The data set covers 9 crystals that contain bromine. For each of them it gives the mean nearest-neighbour distance, density and band gap, calculated with revTPSS using VASP 6.6.1.

| crystal | structure | mean nearest-neighbour distance (Å) | density (g/cm³) | band gap (eV) |
|---|---|---|---|---|
| BaSrBrN | R3m | 2.845 | 4.884 | 1.56 |
| Zn2PBr | P-6m2 | 2.482 | 4.691 | 0.00 |
| CaCdAsBr | Pmm2 | 2.705 | 3.601 | 1.22 |
| Fe2PBr | R-3m | 2.332 | 6.322 | 0.00 |
| Cs2InAgBr6 | Fm-3m | 2.964 | 4.740 | 0.34 |
| Cs2Ga2Br3Cl3 | Fmm2 | 2.777 | 3.934 | 1.26 |
| CaBr2 | fluorite | 3.095 | 3.635 | 4.13 |
| CsCaBr3 | cubic perovskite | 3.104 | 3.638 | 4.82 |
| Cs2Rb2Br2O | I4/mmm | 2.985 | 3.456 | 0.73 |

Of the entries, 3 contain calcium. Their mean band gap is 3.39 eV, while the remaining crystals average 0.65 eV. As a tendency, mean nearest-neighbour distance and band gap rise together. Entries with a larger mean nearest-neighbour distance generally show a larger band gap. Against this tendency, Cs2InAgBr6 has a larger mean nearest-neighbour distance than CaCdAsBr (2.964 Å against 2.705 Å) but a smaller band gap (0.34 eV against 1.22 eV).